# Density and formation energy of crystals that contain molybdenum

We calculated the density and formation energy of 12 crystals that contain molybdenum with rev-vdW-DF2. The runs were done in CP2K. The table shows the results. Mean atomic mass is fixed by the formula. It is not an output of the calculations.

| crystal | structure | mean atomic mass (u) | density (g/cm³) | formation energy (eV/atom) |
|---|---|---|---|---|
| NbMo3Te6Se2 | Cm | 109 | 6.993 | -0.365 |
| Nb2WMoSe8 | Pmm2 | 91 | 7.006 | -0.723 |
| W3MoSe4S4 | Pm | 91 | 7.774 | -0.812 |
| Nb2Mo3 | C2/m | 95 | 9.497 | -0.088 |
| TiNb2MoSe8 | Pmm2 | 80 | 6.054 | -0.827 |
| Mo4SiGe7 | Pm | 77 | 7.935 | -0.152 |
| PdMoGe | P4/nmm | 92 | 9.357 | -0.060 |
| TiW2MoSe8 | Pmm2 | 95 | 7.428 | -0.658 |
| ReMo3S8 | P-6m2 | 61 | 5.621 | -0.890 |
| WMoSe4 | Pmma | 99 | 7.825 | -0.591 |
| NbMo3SeS7 | Pm | 57 | 5.050 | -1.039 |
| Mo4Te5S3 | P3m1 | 93 | 6.815 | -0.454 |

Crystals with a higher density mostly have a higher formation energy. One exception is W3MoSe4S4. It has a higher density than Mo4Te5S3 (7.774 g/cm³ against 6.815 g/cm³), but a lower formation energy (-0.812 eV/atom against -0.454 eV/atom).

Compare also TiW2MoSe8 with NbMo3Te6Se2. TiW2MoSe8 has the higher density of the two (7.428 g/cm³ and 6.993 g/cm³). Even so, the formation energy of TiW2MoSe8 is lower: -0.658 eV/atom, against -0.365 eV/atom for NbMo3Te6Se2. Split the table into the 4 crystals that contain sulfur and the rest. The mean density is 6.315 g/cm³ for the first group and 7.762 g/cm³ for the second.